The table lists the densities of states near the Fermi level of 11 crystals of space group P3m1, calculated with rev-vdW-DF2 in Quantum ESPRESSO. The column of mean atomic mass is fixed by the composition and does not depend on the calculations.

```
crystal     DOS within 0.2 eV of the Fermi level (states/eV per atom)  mean atomic mass (u)
Si4SnPbC4                                                        0.19                  48.6
NbReSe2S2                                                        0.79                  83.5
MoSnTe4                                                          0.62                 120.8
ZnGe2SnTe5                                                       0.53                 107.5
TaWSe3S                                                          0.45                 105.6
NbMoSeS3                                                         0.47                  60.7
ReSnSe2S2                                                        0.51                  87.8
AlGa2SbN2                                                        0.19                  52.7
GeSn2C3                                                          0.25                  57.7
TiTeSe                                                           0.43                  84.8
AlB3Sb2N2                                                        0.22                  41.4
```

Crystals with a higher density of states near the Fermi level tend to have a higher mean atomic mass as well. The trend does not hold for NbReSe2S2 relative to TaWSe3S. The density of states near the Fermi level is higher for NbReSe2S2 (0.79 states/eV per atom) than for TaWSe3S (0.45 states/eV per atom), while the mean atomic mass is lower for NbReSe2S2 (83.5 u) than for TaWSe3S (105.6 u).